Using UPET with PET-OMat-S, we calculated the elastic constant C33, volume per atom and formation energy for 15 crystals that contain nitrogen. The table shows what came out.

| crystal | C33 (GPa) | volume per atom (Å³) | formation energy (eV/atom) |
|---|---|---|---|
| Lu3Te3N (P-62m) | 109.3 | 27.029 | -1.3249 |
| Al2InSb2N (I-4m2) | 71.0 | 22.930 | -0.0499 |
| AlGa2SbN2 (P3m1) | 26.9 | 17.974 | -0.4096 |
| Al3P2N (P3m1) | 213.1 | 17.192 | -0.6074 |
| KLiMoN2 (P-4m2) | 84.0 | 15.990 | -0.3897 |
| YGaN2 (R3m) | 209.4 | 15.189 | -0.8307 |
| Ga3InN4 (P3m1) | 318.2 | 12.806 | -0.3240 |
| YSc4N5 (I4/m) | 352.9 | 12.201 | -1.8938 |
| Hf2NbCN2 (P-3m1) | 405.8 | 11.744 | -1.2949 |
| Ta2MoN3 (P-6) | 590.8 | 11.312 | -0.8450 |
| HfTaNb2N4 (P-6m2) | 569.3 | 11.044 | -1.2535 |
| Ta2NbN3 (P6_3/mmc) | 676.4 | 10.986 | -0.9564 |
| TiNbCr2N2 (P4mm) | 459.9 | 10.944 | -0.9025 |
| ZrWMo2N4 (P-3m1) | 679.8 | 10.613 | -0.6250 |
| Zr3HfAl4N8 (P-3m1) | 669.1 | 10.608 | -1.1990 |

The highest elastic constant C33 belongs to ZrWMo2N4 (679.8 GPa). The lowest elastic constant C33 belongs to AlGa2SbN2 (26.9 GPa). On the whole, the elastic constant C33 goes down as the volume per atom goes up: where the volume per atom is larger, the elastic constant C33 tends to be lower.

Lu3Te3N and AlGa2SbN2 go against this. Although Lu3Te3N has the larger volume per atom of the two, 27.029 Å³ against 17.974 Å³, its elastic constant C33 is higher, 109.3 GPa against 26.9 GPa. A similar exception appears for Ta2MoN3 and TiNbCr2N2. Here the volume per atom of Ta2MoN3 is larger, 11.312 Å³ against 10.944 Å³ for TiNbCr2N2, but the elastic constant C33 of Ta2MoN3 is higher: 590.8 GPa compared with 459.9 GPa. The mean elastic constant C33 is 612.2 GPa for the 3 crystals that contain tantalum and 299.9 GPa for those that do not.